Computed defect formation energy and maximum gap near the Fermi level of point defects in crystals that contain phosphorus

For 8 point defects in crystals that contain phosphorus, the defect formation energy and maximum gap near the Fermi level given here come from PBEsol calculations run in GPAW 26.7.0.

```
crystal	crystal structure	defect	defect formation energy (eV)	max. gap near the Fermi level (eV)
BP	Imm2	B-on-P antisite, −1.2% biaxial strain in the (110) plane, cell of 32 atoms	4.0	0.78
ZnGeP2	I-42d	Ge vacancy, cell of 31 atoms	4.1	0.75
MgSiP2	I-42d	Si vacancy, cell of 31 atoms	3.8	0.99
In4SbP3	I-42m	H interstitial, cell of 33 atoms	1.3	0.24
Al2InAsP2	Imm2	In vacancy, cell of 29 atoms	3.5	0.75
Al2AsP	R3m	Li interstitial, cell of 29 atoms	0.2	1.22
Al2In2AsP3	Pm	Al-on-In antisite (next to 1 As and 3 P), cell of 32 atoms	-0.7	0.98
AlInP2	P-4m2	Ar interstitial, cell of 33 atoms	4.5	1.51
```

- The Ar interstitial in AlInP2 has the largest maximum gap near the Fermi level in the table (1.51 eV), and the H interstitial in In4SbP3 has the smallest maximum gap near the Fermi level (0.24 eV).
- The maximum gap near the Fermi level and the defect formation energy show no clear relation in this table.
- The Si vacancy in MgSiP2 and the Al-on-In antisite in Al2In2AsP3 have nearly the same maximum gap near the Fermi level (0.99 eV and 0.98 eV) but clearly different defect formation energies (3.8 eV and -0.7 eV).

Each defect is neutral, and atoms that are added or removed are exchanged with the pure elements.